For 7 crystals of three elements, we calculated the densities of states at the Fermi level with RPBE, using GPAW, and the results are collected in the table below. The calculations start from structures that had already been relaxed with PBE. Unlike the other columns, the mean atomic mass comes from the formula rather than from the calculations.

| crystal | structure | mean atomic mass (u) | DOS at the Fermi level (states/eV per atom) |
|---|---|---|---|
| YV3O6 | R3 | 33.8 | 0.6 |
| Fe2Co3Ni | Cm | 57.9 | 0.9 |
| LaCuO2 | P3m1 | 58.6 | 0.1 |
| NbAsSe4 | Cmmm | 80.6 | 0.3 |
| LaAuO2 | P-6m2 | 92.0 | 0.3 |
| NbBiSe4 | Cmmm | 103.0 | 0.2 |
| VWSb2 | P-3m1 | 119.6 | 0.8 |

Across these crystals, knowing the mean atomic mass says little about the density of states at the Fermi level. With an almost equal mean atomic mass, 57.9 u for Fe2Co3Ni and 58.6 u for LaCuO2, the two crystals still differ clearly in their density of states at the Fermi level: 0.9 states/eV per atom against 0.1 states/eV per atom.